### Crystals that contain barium: volume per atom, minimum optical phonon frequency and maximum zone-centre phonon frequency without LO shift

Here are volume per atom, minimum optical phonon frequency and maximum zone-centre phonon frequency without LO shift for 8 crystals that contain barium. All values come from PBE+D3(BJ) calculations run in VASP.

```
crystal           volume per atom (Å³)  min. optical phonon at Γ (cm⁻¹)  max. phonon at Γ, no LO shift (cm⁻¹)
BaI2 (P-62m)                      40.8                               35                                   110
BaZrI2O2 (P4mm)                   24.6                              −48                                   473
BaO (P4/nmm)                      20.3                              116                                   298
BaPbPI (Pmm2)                     46.5                              −36                                   263
BaCl2 (P-62m)                     29.2                               39                                   220
BaCl2 (Pnma)                      29.4                               34                                   203
BaI2 (CdI2 type)                  50.2                               69                                    98
BaI2 (Pnma)                       41.2                               26                                   109
```

In most cases the crystal with the larger volume per atom has the lower maximum zone-centre phonon frequency without LO shift. Compare BaPbPI with BaI2 (P-62m): volume per atom is 46.5 Å³ and 40.8 Å³, maximum zone-centre phonon frequency without LO shift is 263 cm⁻¹ and 110 cm⁻¹. So BaPbPI has the larger volume per atom but the higher maximum zone-centre phonon frequency without LO shift. The volume per atom of BaI2 (CdI2 type) is largest in the table at 50.2 Å³, while that of BaO is smallest at 20.3 Å³. Among the crystals, 5 contain iodine. Their mean volume per atom is 40.7 Å³, against 26.3 Å³ for the remaining ones. In the phonon table below, any negative frequency is an imaginary frequency. Where one shows up, the structure isn't stable as it is.